### Calculated work function, net spin moment per atom and density of states near the Fermi level for films with (110) faces

Here we compare 13 films with (110) faces. We calculate their work function, net spin moment per atom and density of states near the Fermi level with r2SCAN, using VASP. The calculations start from crystal structures that PBEsol has already relaxed.

```
crystal        crystal structure    film  work function (eV)  net moment per atom (μB)  DOS within 0.2 eV of the Fermi level (states/eV per atom)
Ni(110)                      fcc   4.9 Å               4.270                     0.765                                                      1.002
CoNiPd2(110)                Pmmm   8.5 Å               4.806                     0.900                                                      0.944
Co2NiPd(110)                Pmmm   6.2 Å               4.887                     1.270                                                      0.821
MnNi2Sn(110)             Heusler   4.2 Å               4.476                     1.299                                                      0.608
CoNi(110)                 P4/mmm   8.6 Å               4.649                     1.308                                                      0.823
Co2Ni(110)                I4/mmm   5.2 Å               4.563                     1.523                                                      0.783
Co4Rh(110)                  I4/m   4.0 Å               4.214                     1.779                                                      0.877
FePd(110)                 P4/mmm   9.4 Å               4.510                     1.789                                                      0.678
FeNi(110)                 P4/mmm  10.5 Å               4.581                     1.804                                                      0.767
MnFeNi2(110)                Pmmm   8.1 Å               4.719                     1.985                                                      0.636
MnFe2Ni3(110)               Pmmm   4.0 Å               4.705                     2.004                                                      0.706
FeRh(110)              CsCl type  10.5 Å               4.826                     2.194                                                      0.570
MnPd(110)              CsCl type   8.7 Å               4.431                     2.294                                                      0.483
```

Of all entries, Ni(110) shows the highest density of states near the Fermi level (1.002 states/eV per atom), while MnPd(110) shows the lowest density of states near the Fermi level (0.483 states/eV per atom). Crystals with a larger net spin moment per atom mostly have a lower density of states near the Fermi level. FeNi(110) and MnNi2Sn(110) break the tendency. The net spin moment per atom is larger for FeNi(110) (1.804 μB, against 1.299 μB), while the density of states near the Fermi level is higher for FeNi(110) (0.767 states/eV per atom, against 0.608 states/eV per atom). A similar net spin moment per atom does not guarantee a similar density of states near the Fermi level: MnNi2Sn(110) and CoNi(110) give 1.299 μB and 1.308 μB, but 0.608 states/eV per atom and 0.823 states/eV per atom. Splitting the table, we find a mean density of states near the Fermi level of 0.608 states/eV per atom among the 4 crystals that contain manganese and 0.807 states/eV per atom among the remaining ones.